### Properties of films with (11-20) faces: work function, density of states near the Fermi level and mean nearest-neighbour distance

The following entries cover 11 films with (11-20) faces. Their work function, density of states near the Fermi level and mean nearest-neighbour distance are calculated values, obtained with r2SCAN in the unnamed code.

| crystal | crystal structure | film | work function (eV) | DOS within 0.2 eV of the Fermi level (states/eV per atom) | mean nearest-neighbour distance (Å) |
|---|---|---|---|---|---|
| TiB2(11-20) | P6/mmm | 6.0 Å | 4.671 | 0.40 | 1.920 |
| InCuO2(11-20) | P3m1 | 7.0 Å | 4.715 | 0.58 | 1.965 |
| Ta6Nb(11-20) | R-3 | 12.3 Å | 4.197 | 1.34 | 2.755 |
| Ta2AsP(11-20) | P-6m2 | 5.0 Å | 4.490 | 0.49 | 2.531 |
| Si3C(11-20) | R3m | 6.8 Å | 4.868 | 0.20 | 1.974 |
| Ti2SeS(11-20) | P-6m2 | 11.5 Å | 3.838 | 0.75 | 2.439 |
| LaY(11-20) | R3m | 7.4 Å | 2.806 | 1.50 | 3.493 |
| NbN(11-20) | WC type | 10.2 Å | 4.134 | 0.43 | 2.166 |
| CuAu(11-20) | WC type | 8.6 Å | 4.823 | 0.32 | 2.552 |
| Ti2CoNi2Si4(11-20) | P3m1 | 5.8 Å | 4.417 | 0.54 | 2.290 |
| Zr2S(11-20) | CdI2 type | 10.6 Å | 3.276 | 0.73 | 2.548 |

As a rule, though not without exceptions, the crystals whose work function is larger have the lower density of states near the Fermi level. Compared with NbN(11-20), InCuO2(11-20) has the larger work function (4.715 eV against 4.134 eV) and yet the higher density of states near the Fermi level (0.58 states/eV per atom against 0.43 states/eV per atom). A further exception is found in Ta6Nb(11-20) and Zr2S(11-20). Although the work function of Ta6Nb(11-20) is larger, at 4.197 eV compared with 3.276 eV, its density of states near the Fermi level (1.34 states/eV per atom) is higher than that of Zr2S(11-20) (0.73 states/eV per atom). Although the work function of Ta6Nb(11-20) (4.197 eV) is close to that of NbN(11-20) (4.134 eV), the density of states near the Fermi level is 1.34 states/eV per atom for the one and 0.43 states/eV per atom for the other.